### Change in volume per atom and substitution energy of tungsten-doped crystals

This table records the calculated change in volume per atom and substitution energy for 7 tungsten-doped crystals. All calculations were done with MACE-MPA-0 in MACE.

```json
[
  {"crystal": "ZrHfN2", "crystal structure": "P-6m2", "defect": "W-doped, cell of 36 atoms", "change in volume (%)": -1.23, "substitution energy (eV)": 3.13},
  {"crystal": "Zr2HfTiN4", "crystal structure": "P2/m", "defect": "W-doped, cell of 32 atoms", "change in volume (%)": -1.18, "substitution energy (eV)": 3.04},
  {"crystal": "NbFeSb", "crystal structure": "half-Heusler", "defect": "W-doped, cell of 24 atoms", "change in volume (%)": -0.54, "substitution energy (eV)": 1.84},
  {"crystal": "TaNbAl6", "crystal structure": "Cmmm", "defect": "W-doped, −0.75% biaxial strain in the (010) plane, cell of 32 atoms", "change in volume (%)": -0.54, "substitution energy (eV)": 1.01},
  {"crystal": "Ta2NbP3", "crystal structure": "Amm2", "defect": "W-doped, cell of 30 atoms", "change in volume (%)": -0.77, "substitution energy (eV)": 0.91},
  {"crystal": "Re", "crystal structure": "hcp", "defect": "W-doped, cell of 36 atoms", "change in volume (%)": 0.16, "substitution energy (eV)": 0.48},
  {"crystal": "Nb3Ga", "crystal structure": "Pm-3n", "defect": "W-doped, cell of 32 atoms", "change in volume (%)": -0.39, "substitution energy (eV)": 0.07}
]
```

In this set, the change in volume per atom was largest for W-doped Re, with 0.16 %, and smallest for W-doped ZrHfN2, with -1.23 %. Crystals with a higher substitution energy mostly had a smaller change in volume per atom. W-doped NbFeSb did not follow this tendency. Its substitution energy was higher than that of W-doped Ta2NbP3 (1.84 eV against 0.91 eV), yet its change in volume per atom was larger, at -0.54 % against -0.77 %. We considered neutral defects only, and their energies assumed that atoms were exchanged with the pure elements.